Entries: 10 crystals of space group P6_3/mmc. Columns: elastic constants C33, as calculated with PET-OMat-S in UPET. Only the mean atomic mass is not computed here. It is derived from the formula.

| crystal | mean atomic mass (u) | C33 (GPa) |
|---|---|---|
| Ti2AlSn | 60.36 | 157.8 |
| Na3Bi | 69.49 | 37.8 |
| Nb2Al3Ni | 54.24 | 290.3 |
| Na3As | 35.97 | 48.9 |
| GdAgPb | 157.44 | 57.4 |
| ScTaC2 | 62.48 | 329.4 |
| CsZrCl3 | 66.10 | 59.1 |
| NiPdGe | 79.25 | 228.7 |
| PrCdAu | 150.10 | 62.2 |
| Na3Sb | 47.68 | 42.5 |

This table shows no consistent relation between the mean atomic mass and the elastic constant C33. The elastic constant C33 drops steadily down the group: Na3As 48.9 GPa, Na3Sb 42.5 GPa, Na3Bi 37.8 GPa.